Density of states near the Fermi level and Fermi velocity, crystals of space group Pmm2

The table lists density of states near the Fermi level and Fermi velocity for 16 crystals of space group Pmm2, calculated with PBEsol in FLEUR MaX-R8.1.

```
crystal  DOS within 0.2 eV of the Fermi level (states/eV per atom)  mean Fermi velocity (×10⁵ m/s)
VMoN2                                                          0.5                            3.97
Co2NiRh                                                        1.0                            2.87
AgAuPt2                                                        0.5                            6.96
NbMoN2                                                         0.4                            4.68
LuZrTaV                                                        1.0                            3.18
WMoN2                                                          0.5                            5.62
CoAg3                                                          1.0                            2.63
ScZrHf2                                                        0.8                            2.72
NiCu2Ag                                                        0.5                            4.71
TaVCN                                                          0.7                            2.67
WMoC2                                                          0.2                            5.12
Ni2AgAu                                                        1.2                            2.37
ScZrTaV                                                        1.1                            3.17
In3Au                                                          0.4                           12.43
Cu2AgIr                                                        0.8                            3.68
AlGaAsN                                                        0.2                            4.61
```

The highest Fermi velocity belongs to In3Au (12.43 ×10⁵ m/s), the lowest Fermi velocity to Ni2AgAu (2.37 ×10⁵ m/s). Fermi velocity tends to be lower where density of states near the Fermi level is higher. One exception: the density of states near the Fermi level of AgAuPt2 is higher than that of AlGaAsN, 0.5 states/eV per atom against 0.2 states/eV per atom, yet its Fermi velocity, 6.96 ×10⁵ m/s, is higher than 4.61 ×10⁵ m/s. Mean Fermi velocity: 7.25 ×10⁵ m/s for the 3 crystals that contain gold, 3.82 ×10⁵ m/s for the others.